**Films that contain germanium: ionisation energy, electron affinity and minimum direct gap**

All values in the table below are results of calculations with LDA in VASP. They give the ionisation energy, electron affinity and minimum direct gap of 8 films that contain germanium. Before these calculations, the structures were relaxed with r2SCAN.

```
crystal            crystal structure              film  ionisation energy (eV)  electron affinity (eV)  minimum direct gap (eV)
GeSiC2(100)                    P-4m2   4.7 Å, H-capped                   5.055                   2.429                     2.79
ThGeO4(001)                   I4_1/a             8.6 Å                   7.061                   3.292                     3.77
SiGe2(101)                  I4_1/amd  11.6 Å, H-capped                   4.507                   3.615                     0.97
SiGe3(11-20)                     R3m   9.9 Å, H-capped                   4.524                   3.693                     0.94
Ge2Sb2Te5(010)                    Cm            12.0 Å                   4.789                   4.310                     0.56
Sc2GeTe4(100)                  I-4m2             5.8 Å                   5.241                   4.499                     1.15
ZnCu2GeSe2S2(010)             Pmn2_1            13.2 Å                   5.146                   4.562                     0.58
CdGeAs2(110)                   I-42d             8.4 Å                   5.209                   4.614                     0.80
```

The electron affinity and the minimum direct gap tend to move in opposite directions across the table. The tendency does not hold for Sc2GeTe4(100) and SiGe3(11-20). With an electron affinity of 4.499 eV, Sc2GeTe4(100) exceeds SiGe3(11-20) (3.693 eV), but the minimum direct gap of Sc2GeTe4(100), 1.15 eV, is larger than that of SiGe3(11-20), 0.94 eV. A further exception is CdGeAs2(110), whose electron affinity of 4.614 eV is larger than the 4.310 eV of Ge2Sb2Te5(010), while its minimum direct gap of 0.80 eV is larger than that of Ge2Sb2Te5(010) (0.56 eV). The minimum direct gap ranges from 0.56 eV for Ge2Sb2Te5(010) to 3.77 eV for ThGeO4(001).